For 16 crystals that contain germanium, the volume per atom and effective electron mass were computed with PBEsol. The program used was Quantum ESPRESSO. The table summarises the results. Unlike the other columns, the mean atomic mass does not come from the calculations but from the formula of each crystal.

| crystal | volume per atom (Å³) | electron mass (mₑ) | mean atomic mass (u) |
|---|---|---|---|
| Hf2ZnGeO6 (R3) | 12.12 | 0.697 | 59.1 |
| Hf2Si3GeN8 (Cm) | 10.45 | 0.358 | 44.7 |
| Sr2HfGeO6 (Fm-3m) | 12.17 | 0.376 | 52.2 |
| ZnGeO3 (R3c) | 9.56 | 0.225 | 37.2 |
| ZrGe2O6 (C222) | 19.35 | 0.837 | 36.9 |
| SiGeSn2O8 (Immm) | 10.35 | 0.227 | 38.8 |
| Sc2SiGeO7 (Cm) | 11.90 | 2.205 | 27.5 |
| SiGeN2O (Cc) | 12.89 | 0.426 | 28.9 |
| Ge3SnO8 (Immm) | 10.13 | 0.208 | 38.7 |
| ZrSiGeO6 (P2) | 18.25 | 0.749 | 32.0 |
| SiGe2PbO8 (Cmmm) | 10.05 | 0.192 | 42.4 |
| SiGeSnO6 (P2) | 17.25 | 0.495 | 35.0 |
| MgZnGeO4 (Imma) | 10.22 | 0.272 | 32.3 |
| TiGeO4 (F-43m) | 22.55 | 4.261 | 30.7 |
| ZrPdGe (half-Heusler) | 18.82 | 0.679 | 90.1 |
| Zr2SiGeO8 (Imm2) | 10.70 | 0.492 | 34.3 |

In most cases, a crystal whose volume per atom is larger also has an effective electron mass that is larger. The tendency does not hold for every pair. Compare SiGeSnO6 and Sc2SiGeO7: SiGeSnO6 has the larger volume per atom (17.25 Å³ against 11.90 Å³), while its effective electron mass is smaller (0.495 mₑ against 2.205 mₑ).